Calculated formation energy and elastic constant C13 of crystals of space group R-3m

The table covers 12 crystals of space group R-3m. Each row gives formation energy and elastic constant C13 as calculated with MACE-MPA-0, using MACE.

| crystal | formation energy (eV/atom) | C13 (GPa) |
|---|---|---|
| Co2Au3 | 0.282 | 108.3 |
| Co3Pd2 | 0.094 | 98.0 |
| LuYCu6 | -0.173 | 53.1 |
| VCdN2 | -0.258 | 137.0 |
| TiRuSi4 | -0.310 | 89.8 |
| ZrHgN2 | -0.310 | 105.4 |
| Hf5Al2C3 | -0.806 | 90.9 |
| RbKCu2O3 | -0.904 | -11.5 |
| ZrV4N5 | -1.135 | 199.0 |
| BaMgSe2 | -1.552 | 32.1 |
| Ti4AlN5 | -1.633 | 144.8 |
| Zn2Al3InO8 | -2.447 | 97.7 |

The elastic constant C13 tells you little about the formation energy here. The two show no clear link in this table. Co2Au3 has the highest formation energy in the table, 0.282 eV/atom, and Zn2Al3InO8 the lowest, -2.447 eV/atom.